Here we turn to 10 films that contain oxygen. Their minimum direct gap and ionisation energy, as listed in the table, come from calculations with PBEsol performed in GPAW 26.7.0.

```
crystal       crystal structure    film  minimum direct gap (eV)  ionisation energy (eV)
Ca4SbPO(100)               I4mm   9.1 Å                      0.3                    2.64
Ca4P2O(100)              I4/mmm  11.1 Å                      0.2                    2.93
Mg4ZnO5(100)               C2/m   4.3 Å                      0.6                    4.38
Mg2SiO4(010)               Pbam   4.4 Å                      2.9                    5.18
SrSO3(010)               P2_1/m   7.9 Å                      4.0                    5.74
HfTiO4(001)                C2/m  12.9 Å                      3.3                    6.75
ZrO2(100)              P4_2/mnm   9.7 Å                      4.0                    7.59
ZrTiO4(100)              Pmn2_1   3.9 Å                      4.2                    7.61
ZrGeO4(100)                Cmmm  13.1 Å                      1.1                    7.78
CO2(0001)                P3_221   4.6 Å                      5.6                    9.22
```

Of the crystals listed, CO2(0001) has the largest minimum direct gap, at 5.6 eV, and Ca4P2O(100) the smallest, at 0.2 eV. Broadly speaking, minimum direct gap and ionisation energy move together: the crystals whose minimum direct gap is larger mostly show a higher ionisation energy. A comparison of SrSO3(010) with ZrGeO4(100) runs the other way. With 4.0 eV against 1.1 eV, the minimum direct gap of SrSO3(010) is larger, while its ionisation energy, 5.74 eV against 7.78 eV, is lower.